**Volume per atom and density of crystals of space group C2/m, calculated values**

The table lists the volume per atom and density of 9 crystals of space group C2/m, calculated with r2SCAN in GPAW 26.7.0. The mean atomic mass is not a calculated result but follows directly from the chemical formula.

```
crystal	volume per atom (Å³)	density (g/cm³)	mean atomic mass (u)
AlGaTe3	29.011	5.49	95.9
TaMo7	15.942	11.10	106.6
V2CoSe4	16.900	6.69	68.1
Al4CoCu	13.357	4.77	38.4
WMo3Si8	13.437	7.17	58.0
TiTaSi4	14.590	6.47	56.9
Zr2W3Si4	15.865	9.84	94.0
Ge5Sn	24.727	5.39	80.3
HfTiN2	10.712	9.86	63.6
```

Where the volume per atom is larger, the mean atomic mass is usually higher too. The trend does not hold for V2CoSe4 and Zr2W3Si4. Although the volume per atom of V2CoSe4 is larger (16.900 Å³ compared with 15.865 Å³), its mean atomic mass is lower, at 68.1 u against 94.0 u. Values of the volume per atom lie between 10.712 Å³, for HfTiN2, and 29.011 Å³, for AlGaTe3.